**A table of calculated formation energy, elastic constant C12, elastic constant C44 and shear modulus for crystals of two elements**

Calculations with PET-OMat-S in UPET gave the formation energy, elastic constant C12, elastic constant C44 and shear modulus for 11 crystals of two elements, which are tabulated below.

| crystal | structure | formation energy (eV/atom) | C12 (GPa) | C44 (GPa) | shear modulus (GPa) |
|---|---|---|---|---|---|
| WSi2 | P6_422 | −0.2631 | 84.4 | 121.9 | 130 |
| MoP | I4_1md | −0.6387 | 158.0 | 102.0 | 113 |
| AlMo3 | Fm-3m | 0.0080 | 195.3 | 87.1 | 55 |
| ZrAl2 | cubic Laves | −0.5338 | 49.5 | 80.2 | 84 |
| HfAl2 | cubic Laves | −0.4389 | 56.1 | 77.9 | 84 |
| CoMo3 | Pm-3n | 0.0602 | 149.5 | 76.8 | 97 |
| HfZn2 | cubic Laves | −0.2250 | 70.3 | 68.7 | 65 |
| Nb3Co | Pm-3n | −0.0311 | 87.0 | 56.4 | 83 |
| Si7Ge5 | P3m1 | 0.0250 | 40.5 | 44.9 | 52 |
| KBi2 | cubic Laves | −0.3053 | 24.1 | 14.1 | 12 |
| Cd3Sb2 | Pn-3m | 0.0843 | 38.7 | 3.2 | 2 |

Across the table, the elastic constant C12 and the elastic constant C44 mostly increased together. One deviation concerned Nb3Co and ZrAl2. Although Nb3Co had the higher elastic constant C12, with 87.0 GPa against 49.5 GPa, its elastic constant C44 (56.4 GPa) was lower than that of ZrAl2 (80.2 GPa). The mean elastic constant C12 was 167.6 GPa among the 3 crystals that contain molybdenum and 56.3 GPa among the others.